For 7 crystals of space group P6_3mc, we calculated the volume per atom, density of states near the Fermi level and formation energy with HSE06, using the unnamed plane-wave code, and collect the results here.

```
crystal  volume per atom (Å³)  DOS within 0.2 eV of the Fermi level (states/eV per atom)  formation energy (eV/atom)
TaAlMoC                 13.62                                                        0.3                     −0.4187
TaNiGe                  14.29                                                        0.2                     −0.4381
NbNiGe                  14.29                                                        0.2                     −0.5109
ZrTaAlC                 15.54                                                        0.3                     −0.7482
TiTaAlC                 13.91                                                        0.3                     −0.8005
HfNiGe                  15.51                                                        0.2                     −0.8186
ZrNiGe                  15.75                                                        0.2                     −0.8859
```

Of all entries, TaAlMoC has the highest formation energy, at −0.4187 eV/atom, and ZrNiGe the lowest, at −0.8859 eV/atom. On the whole, entries whose formation energy is higher show a smaller volume per atom. Compare TaNiGe and TiTaAlC: TaNiGe has the higher formation energy, −0.4381 eV/atom against −0.8005 eV/atom, yet its volume per atom of 14.29 Å³ is larger than the 13.91 Å³ found for TiTaAlC.